We calculated the effective electron mass, band gap, ionisation energy and effective hole mass of 16 single layers that contain sulfur with r2SCAN+D3(BJ), using VASP. The results are shown in the table below.

| crystal | electron mass (mₑ) | band gap (eV) | ionisation energy (eV) | hole mass (mₑ) |
|---|---|---|---|---|
| Zr2Se3S | 0.4 | 0.895 | 6.07 | 0.213 |
| TiSn2S6 | 0.9 | 0.936 | 6.74 | 0.340 |
| LuBiS2O | 0.1 | 0.994 | 4.89 | 0.088 |
| Hf3Se5S | 0.4 | 1.060 | 5.97 | 0.210 |
| ZrHf3Se3S5 | 0.4 | 1.070 | 6.23 | 0.225 |
| ZrHfTiS6 | 0.6 | 1.071 | 6.55 | 0.241 |
| Zr2HfSnS8 | 0.4 | 1.306 | 6.86 | 0.411 |
| ZrSn2S6 | 0.7 | 1.352 | 6.97 | 0.406 |
| PtSnS4 | 0.5 | 1.452 | 6.38 | 0.469 |
| Hf2SnS6 | 0.5 | 1.457 | 6.90 | 0.433 |
| W2Se3S | 0.3 | 1.742 | 5.42 | 0.423 |
| WSeS | 0.3 | 1.843 | 5.55 | 0.409 |
| SnS2 | 0.4 | 1.969 | 7.10 | 0.453 |
| InSbS | 0.3 | 2.162 | 5.55 | 1.062 |
| GaInS3 | 0.4 | 2.665 | 7.10 | 0.816 |
| ZnPS3 | 0.3 | 2.798 | 6.32 | 0.495 |

Among these crystals, the band gap is largest for ZnPS3, where it reaches 2.798 eV. It is smallest for Zr2Se3S, at 0.895 eV. As a rule, crystals with a larger effective hole mass also have a larger band gap, though the rule does not hold in every case. PtSnS4 does not follow this pattern. Its effective hole mass of 0.469 mₑ is larger than the 0.409 mₑ of WSeS, yet its band gap, 1.452 eV, is smaller than that of WSeS (1.843 eV).